# Survey of longitudinal speed of sound and minimum optical phonon frequency across crystals that contain oxygen

Listed below are 13 crystals that contain oxygen together with their longitudinal speed of sound and minimum optical phonon frequency, each obtained from a SevenNet-0 calculation in SevenNet.

| crystal | structure | longitudinal speed of sound (km/s) | min. optical phonon at Γ (cm⁻¹) |
|---|---|---|---|
| ZrHfGe2O8 | Cm | 5.782 | 79 |
| LiHgPO4 | Pnma | 3.829 | −117 |
| Zn4CdO5 | I-4m2 | 5.355 | 62 |
| ScNbO4 | Cmmm | 7.845 | −89 |
| In2SiO5 | Pnma | 5.908 | 38 |
| K2Al2SO3 | R-3m | 6.671 | −172 |
| Ba2TiTaO6 | Fm-3m | 5.986 | 108 |
| ZrHfGe2O8 | I-4m2 | 6.922 | 110 |
| TaBi2SbO8 | Cm | 4.172 | 35 |
| Sr2CaO3 | P-3m1 | 5.960 | 91 |
| Sc2InBiO6 | Cm | 5.053 | 52 |
| LaScO3 | P2/m | 5.371 | −127 |
| MgZn4O5 | R3m | 6.016 | 57 |

Within this set, knowing the longitudinal speed of sound of a crystal says little about its minimum optical phonon frequency. Although the longitudinal speed of sound of Zn4CdO5 (5.355 km/s) is close to that of LaScO3 (5.371 km/s), their minimum optical phonon frequencies differ markedly: 62 cm⁻¹ against −127 cm⁻¹. In the phonon table, imaginary frequencies are listed as negative values. Any such entry indicates that the structure is unstable in this form.